All values in the table come from HSE06 calculations in the unnamed code, and they cover the gap between filled and empty levels, change in volume per atom and distance to the site's neighbours of 10 point defects in crystals that contain tellurium.

```json
[
  {"crystal": "Sc6TeO12", "crystal structure": "R-3", "defect": "Y-doped, cell of 38 atoms", "gap between filled and empty levels (eV)": 5.53, "change in volume (%)": 1.7, "mean distance to neighbours (Å)": 2.2439},
  {"crystal": "Ba2SiTe4", "crystal structure": "P2_1/m", "defect": "Sr-doped, cell of 28 atoms", "gap between filled and empty levels (eV)": 1.81, "change in volume (%)": -0.8, "mean distance to neighbours (Å)": 3.5027},
  {"crystal": "CdTe", "crystal structure": "wurtzite", "defect": "Hg-doped, cell of 36 atoms", "gap between filled and empty levels (eV)": 1.44, "change in volume (%)": 0.0, "mean distance to neighbours (Å)": 2.8441},
  {"crystal": "ZnTe", "crystal structure": "P6_422", "defect": "16.7% Hg", "gap between filled and empty levels (eV)": 1.25, "change in volume (%)": 3.8, "mean distance to neighbours (Å)": 2.9928},
  {"crystal": "GeTe", "crystal structure": "R3m", "defect": "6.25% Fe", "gap between filled and empty levels (eV)": 0.83, "change in volume (%)": -1.4, "mean distance to neighbours (Å)": 2.9524},
  {"crystal": "Sn2PbTeSe2", "crystal structure": "P2_1", "defect": "Au-doped, cell of 24 atoms", "gap between filled and empty levels (eV)": 0.00, "change in volume (%)": -0.9, "mean distance to neighbours (Å)": 3.1320},
  {"crystal": "Mg2CdHgTe4", "crystal structure": "P3m1", "defect": "In-doped, cell of 32 atoms", "gap between filled and empty levels (eV)": 0.00, "change in volume (%)": 1.3, "mean distance to neighbours (Å)": 2.8968},
  {"crystal": "PbTe", "crystal structure": "rock salt", "defect": "P-doped, cell of 32 atoms", "gap between filled and empty levels (eV)": 0.00, "change in volume (%)": 0.0, "mean distance to neighbours (Å)": 3.1319},
  {"crystal": "GaInCuAgTe4", "crystal structure": "I-4", "defect": "20% Hg", "gap between filled and empty levels (eV)": 0.00, "change in volume (%)": 0.6, "mean distance to neighbours (Å)": 2.8045},
  {"crystal": "MgHg3Te4", "crystal structure": "I-42m", "defect": "Ga-doped, cell of 32 atoms", "gap between filled and empty levels (eV)": 0.00, "change in volume (%)": 0.1, "mean distance to neighbours (Å)": 2.7159}
]
```

The gap between filled and empty levels and the change in volume per atom don't seem to be related in any clear way here.